# Calculated distance to the site's neighbours, change in volume per atom and substitution energy of point defects in crystals that contain cobalt

This section turns to 15 point defects in crystals that contain cobalt, whose distance to the site's neighbours, change in volume per atom and substitution energy were computed with HSE06 as implemented in the unnamed plane-wave code and are listed in the table that follows.

\begin{tabular}{lrrrrr}
\hline
crystal & crystal structure & defect & mean distance to neighbours (Å) & change in volume (\%) & substitution energy (eV) \\
\hline
ZrCo2Si2 & I4/mmm & Bi-doped, cell of 25 atoms & 2.9900 & 2.512 & 5.0 \\
FeCo2Si & Heusler & Pb-doped, cell of 32 atoms & 2.5674 & 3.478 & 3.4 \\
CoSn2 & I4/mcm & Fe-doped, cell of 24 atoms & 2.6917 & 0.016 & 1.2 \\
Al2GaCo3 & P4/mmm & Cu-doped, cell of 24 atoms & 2.4774 & -0.393 & 0.9 \\
AlCo2Si2 & P-3m1 & As-doped, cell of 45 atoms & 2.5709 & 0.541 & 0.8 \\
V3Co & Pm-3n & W-doped, cell of 32 atoms & 2.6944 & 0.878 & 0.7 \\
CoPdO2 & R-3m & Cu-doped, cell of 28 atoms & 1.9179 & -0.465 & 0.2 \\
AlCo & CsCl type & Ni-doped, cell of 32 atoms & 2.4495 & 0.414 & -0.1 \\
HfCo4Ge6 & I-42m & Zn-doped, cell of 33 atoms & 2.4115 & -0.288 & -0.1 \\
Hf4Co7Ge6 & Im-3m & Zr-doped, cell of 34 atoms & 2.7784 & 0.134 & -0.1 \\
TiCo2 & cubic Laves & Hf-doped, cell of 24 atoms & 2.7998 & 1.518 & -0.2 \\
CoCuSn4 & P4/mmm & Ni-doped, cell of 24 atoms & 2.6864 & -1.498 & -0.9 \\
AlFeCo2 & Heusler & Ir-doped, cell of 32 atoms & 2.5339 & 1.817 & -1.2 \\
CoPtO2 & R-3m & Ga-doped, cell of 28 atoms & 2.0196 & -0.084 & -1.4 \\
Al6CoRh2Ru3 & Cmmm & Pt-doped, cell of 48 atoms & 2.6313 & 0.773 & -2.1 \\
\hline
\end{tabular}

No clear relation between the distance to the site's neighbours and the substitution energy emerges from these results. Of all the crystals listed, Bi-doped ZrCo2Si2 shows the highest substitution energy (5.0 eV), while the lowest substitution energy belongs to Pt-doped Al6CoRh2Ru3 (-2.1 eV). The defect energies are those of neutral defects, with atoms exchanged with the pure elements.